Calculated maximum atomic spin moment, mean nearest-neighbour distance, work function and surface energy for films that contain platinum

Using the unnamed code at the PBEsol level, we computed the maximum atomic spin moment, mean nearest-neighbour distance, work function and surface energy of 7 films that contain platinum. The table collects these results.

```
crystal          crystal structure    film  max. spin moment of an atom (μB)  mean nearest-neighbour distance (Å)  work function (eV)  surface energy (J/m²)
Ni6Pt(11-20)                  R-3m   6.4 Å                              0.84                               2.3722                 4.8                  2.421
Ni4PdPt2(11-20)                R3m   5.3 Å                              0.95                               2.4258                 5.0                  2.287
CoNiPtRu(110)                 P4mm   5.6 Å                              1.48                               2.4906                 5.2                  2.799
CoCu5Pt(010)                    Cm   5.2 Å                              1.79                               2.3957                 4.7                  2.032
Fe3Pt(111)              Cu3Au type   8.5 Å                              2.80                               2.5675                 5.0                  2.271
FeCo2Pt(110)                  Pmmm   6.3 Å                              2.86                               2.4552                 5.2                  2.205
MnPt3(111)              Cu3Au type  15.6 Å                              3.91                               2.7159                 5.3                  2.011
```

The maximum atomic spin moment is largest for MnPt3(111), at 3.91 μB, and smallest for Ni6Pt(11-20), at 0.84 μB. Compare the surface energy with the maximum atomic spin moment: where the first is higher, the second is usually smaller. CoNiPtRu(110) and Ni6Pt(11-20) go against this. The surface energy is higher for CoNiPtRu(110) (2.799 J/m²) than for Ni6Pt(11-20) (2.421 J/m²), whereas the maximum atomic spin moment of CoNiPtRu(110), 1.48 μB, is larger than that of Ni6Pt(11-20), 0.84 μB.